The table lists density, formation energy and mean nearest-neighbour distance for 10 crystals that contain cadmium, all calculated with rev-vdW-DF2 in VASP.

| crystal | density (g/cm³) | formation energy (eV/atom) | mean nearest-neighbour distance (Å) |
|---|---|---|---|
| CdPbSe2 (P4mm) | 7.1 | −0.307 | 2.80 |
| CdPb5S6 (Cmm2) | 7.1 | −0.526 | 2.80 |
| CdPbS2 (Cm) | 6.7 | −0.497 | 2.69 |
| Cd8TeSe5S2 (Pm) | 6.6 | −0.478 | 2.74 |
| CdPbAsCl (P3m1) | 6.5 | −0.219 | 2.87 |
| Cd2CuCl2O2 (I4/mmm) | 6.1 | −0.905 | 2.31 |
| CdSn2O3 (P4/nmm) | 5.8 | −1.175 | 2.25 |
| CdHgS2 (P-6m2) | 5.5 | −0.223 | 2.49 |
| ZnCdPBr (R3m) | 5.3 | −0.381 | 2.61 |
| CdMoSO6 (P-42_1m) | 4.7 | −1.537 | 1.75 |

The highest formation energy was found for CdPbAsCl, at −0.219 eV/atom. The lowest formation energy was that of CdMoSO6, at −1.537 eV/atom. A tendency showed between formation energy and mean nearest-neighbour distance: the two mostly rose together. Against this tendency, CdHgS2 had a higher formation energy than CdPb5S6 (−0.223 eV/atom and −0.526 eV/atom) but a smaller mean nearest-neighbour distance (2.49 Å and 2.80 Å). Crystals that contain oxygen, 3 in all, averaged −1.206 eV/atom in formation energy, against −0.376 eV/atom for the remaining ones.